Data for crystals of space group R-3m: calculated mean nearest-neighbour distance, net spin moment per atom and band gap

The table below lists the mean nearest-neighbour distance, net spin moment per atom and band gap of 7 crystals of space group R-3m. All values were calculated with r2SCAN+rVV10 in the unnamed code.

```
crystal   mean nearest-neighbour distance (Å)  net moment per atom (μB)  band gap (eV)
HfFe3                                    2.52                     1.580            0.0
NiBr2                                    2.54                     0.667            1.7
CoCl2                                    2.43                     1.000            1.5
ZrFe6Ge4                                 2.51                     1.472            0.0
BaCoF6                                   1.96                     0.625            0.8
SrCoF6                                   1.94                     0.625            0.7
MnBr2                                    2.68                     0.000            2.8
```

As a rule, crystals with a larger net spin moment per atom have a smaller band gap, though the tendency is not strict. Compare CoCl2 with SrCoF6: the net spin moment per atom of CoCl2 is larger (1.000 μB against 0.625 μB), while its band gap is larger (1.5 eV against 0.7 eV). This runs against the tendency.